Computed mean nearest-neighbour distance and surface energy of selected films that contain antimony

Listed below are the mean nearest-neighbour distance and surface energy of 13 films that contain antimony. All values were obtained from PET-OMAD-S calculations in UPET 0.3.1.

| crystal | crystal structure | film | mean nearest-neighbour distance (Å) | surface energy (J/m²) |
|---|---|---|---|---|
| AlInSbN(11-20) | P3m1 | 3.9 Å | 2.07 | 0.2 |
| Bi2Sb2Te5Se(010) | Cm | 4.3 Å | 2.77 | 0.3 |
| AlInSbAs(11-20) | R3m | 3.9 Å | 2.53 | 0.3 |
| InSb(11-20) | wurtzite | 4.7 Å | 2.78 | 0.4 |
| GaInSb2(11-20) | P3m1 | 4.5 Å | 2.65 | 0.4 |
| InBSbN(11-20) | P3m1 | 7.2 Å | 1.82 | 0.4 |
| Al2Ga3InSb6(10-10) | P31m | 13.1 Å | 2.65 | 0.5 |
| Ga3InSbAs3(010) | Cm | 10.4 Å | 2.49 | 0.5 |
| CaMg2Sb2(0001) | P-3m1 | 14.9 Å | 2.88 | 0.6 |
| AlGaSbP(11-20) | R3m | 6.1 Å | 2.41 | 0.7 |
| LaCuSb2(100) | P4/nmm | 4.4 Å | 2.77 | 0.7 |
| BSb(110) | zinc blende | 3.7 Å | 2.18 | 1.1 |
| Ru2SbP(010) | Pmn2_1 | 6.5 Å | 2.44 | 1.4 |

The surface energy and the mean nearest-neighbour distance show no systematic relation here. The mean nearest-neighbour distance ranges from 1.82 Å for InBSbN(11-20) to 2.88 Å for CaMg2Sb2(0001).